## Crystals of 5 elements: volume per atom, band gap and extinction coefficient at 589 nm

We worked through 7 crystals of 5 elements in VASP, computing the volume per atom, band gap and extinction coefficient at 589 nm of each with HSE06, and the results went into the table below.

| crystal | structure | volume per atom (Å³) | band gap (eV) | extinction coefficient at 589 nm |
|---|---|---|---|---|
| Al3B3SbP2N3 | P31m | 12.250 | 1.33 | 0.049 |
| Mg4GaInAg2S8 | Amm2 | 22.896 | 3.10 | 0.000 |
| ZnCuAgSiSe4 | I-4 | 22.947 | 1.47 | 0.133 |
| MgCuAgSiSe4 | I-4 | 23.674 | 1.88 | 0.074 |
| CuAgHgSiSe4 | I-4 | 24.304 | 0.94 | 0.331 |
| Al3GaTe2Se2S2 | P1 | 27.366 | 2.78 | 0.000 |
| AlGaTeSeS | Cc | 27.588 | 2.85 | 0.000 |

When we split the table, the 3 crystals that contain silicon averaged an extinction coefficient at 589 nm of 0.179 and the rest one of 0.012. Crystals whose extinction coefficient at 589 nm was higher usually had a band gap that was smaller, with some exceptions. ZnCuAgSiSe4 and Al3B3SbP2N3 were among the cases that broke the trend. With 0.133, ZnCuAgSiSe4 had an extinction coefficient at 589 nm that was higher than the 0.049 of Al3B3SbP2N3, and still its band gap of 1.47 eV was larger than the 1.33 eV of Al3B3SbP2N3.